Here we compare 9 crystals that contain fluorine. We calculate their band gaps with LDA (VWN), using FLEUR. The calculations start from crystal structures that PBEsol has already relaxed. The column of mean atomic mass needs no calculation. We read it off the formula.

```
crystal                   mean atomic mass (u)  band gap (eV)
PbBrF (P4/nmm)                             102          2.380
In2F (CdI2 type)                            83          0.000
Ag2F (CdI2 type)                            78          0.000
BiF3 (Pnma)                                 66          4.998
KCdF3 (cubic perovskite)                    42          2.795
MnF2 (rutile)                               31          0.772
Na2F (CdI2 type)                            22          0.000
NaLi2F3 (P-3m1)                             16          7.174
Li2F (CdI2 type)                            11          0.000
```

In this table, the band gap and the mean atomic mass show no clear relation.

LDA (VWN) usually gives band gaps that are smaller than the measured values.